Defect formation energy and maximum shift of a host atom for a set of point defects in crystals that contain niobium

I run PBEsol calculations in the unnamed plane-wave code for 7 point defects in crystals that contain niobium, and the table shows the resulting defect formation energy and maximum shift of a host atom.

```
crystal     crystal structure                                     defect  defect formation energy (eV)  max. shift of a host atom (Å)
Nb15In                  Pm-3m           O interstitial, cell of 33 atoms                         -3.48                          0.424
YNbO4                    P2/c                Y vacancy, cell of 23 atoms                         14.78                          0.322
NbW2Si6                  C222         Si-on-W antisite, cell of 36 atoms                          4.04                          0.213
TiNbGe4                  F222               Nb vacancy, cell of 35 atoms                          2.70                          0.171
MgTaNbO6              P-42_1m        Mg-on-Ta antisite, cell of 36 atoms                          8.46                          0.163
Hf2Ti2NbN5               Imm2  N vacancy (site 5 of 5), cell of 49 atoms                          2.54                          0.094
TiNbB2                   Amm2           H interstitial, cell of 29 atoms                         -0.36                          0.041
```

Sorting by defect formation energy does not bring the maximum shift of a host atom into any clear order in this set. The maximum shift of a host atom ranges from 0.041 Å for the H interstitial in TiNbB2 up to 0.424 Å for the O interstitial in Nb15In. Of the crystals in the table, 3 contain titanium. Their mean maximum shift of a host atom is 0.102 Å, against 0.280 Å for the others.

Each defect is neutral, and its energy is for atoms exchanged with the pure elements.